# Crystals of space group I-4, calculated mean nearest-neighbour distance and band gap

This table holds calculated mean nearest-neighbour distance and band gap of 17 crystals of space group I-4. Method: PBEsol, program: VASP 6.6.1. Mean atomic mass is fixed by the formula, so it is not a result of these calculations.

```
crystal      mean atomic mass (u)  mean nearest-neighbour distance (Å)  band gap (eV)
KLi3H8N4                        8                                 1.34           2.24
Al4GaAsP4                      38                                 2.38           1.43
Gd2MoSiO8                      47                                 1.83           2.32
Sc2CuAgS4                      49                                 2.35           1.30
W2SiGeO8                       50                                 1.84           0.00
GaInSb2N4                      61                                 2.08           0.00
ScInAg2S4                      63                                 2.46           1.45
Cd2GeSnP4                      68                                 2.41           0.60
ZnCuAgSiSe4                    73                                 2.38           0.27
In2CuAuS4                      77                                 2.36           0.00
MgAu2SnS4                      83                                 2.45           0.00
Ga5Sb4P                        87                                 2.51           0.30
CaMgW2Se8                      89                                 2.42           0.00
ZnCdSiTe4                     102                                 2.58           1.41
CdCuAgSiTe4                   103                                 2.60           0.27
AlGa4Bi5                      135                                 2.74           0.00
InTlTe5                       137                                 2.87           0.32
```

Mean nearest-neighbour distance ranges from 1.34 Å for KLi3H8N4 to 2.87 Å for InTlTe5. A larger mean nearest-neighbour distance is mostly found in crystals whose mean atomic mass is higher. The trend fails for GaInSb2N4 against Al4GaAsP4. Mean atomic mass: 61 u and 38 u. Mean nearest-neighbour distance: 2.08 Å and 2.38 Å. So GaInSb2N4 has the higher mean atomic mass, yet its mean nearest-neighbour distance is smaller. With PBEsol, band gaps usually come out smaller than measured.